### Calculated band gap and refractive index of crystals of three elements

The table lists the band gap and refractive index of 9 crystals of three elements, calculated with LDA in Quantum ESPRESSO. All crystal structures were relaxed beforehand with PBEsol. The mean atomic mass is not a calculated result but follows directly from the chemical formula.

```
crystal   structure  mean atomic mass (u)  band gap (eV)  long-wavelength refractive index
Ca3SeS2       P-6m2                  43.9           1.69                              2.35
Na3SbS4       I-43m                  39.9           1.71                              2.29
NaAgBr2      P4/mmm                  72.7           0.68                              2.20
Ca3AsCl3      Pm-3m                  43.1           1.56                              2.20
NaAgCl2      P4/mmm                  50.4           1.03                              2.03
K2PdCl4      P4/mmm                  46.6           1.47                              1.69
K2ICl        P4/mmm                  60.1           3.95                              1.64
K2PdF4       P4/mmm                  37.2           1.33                              1.53
CsHF2        I4/mcm                  43.0           6.32                              1.48
```

The data give no indication of a systematic dependence of the refractive index on the band gap. A mean refractive index of 1.62 is found for the 3 crystals that contain potassium, and one of 2.09 for the rest. With 2.35, the refractive index of Ca3SeS2 is the highest in the set. With 1.48, that of CsHF2 is the lowest. Band gaps calculated with LDA are usually smaller than measured values.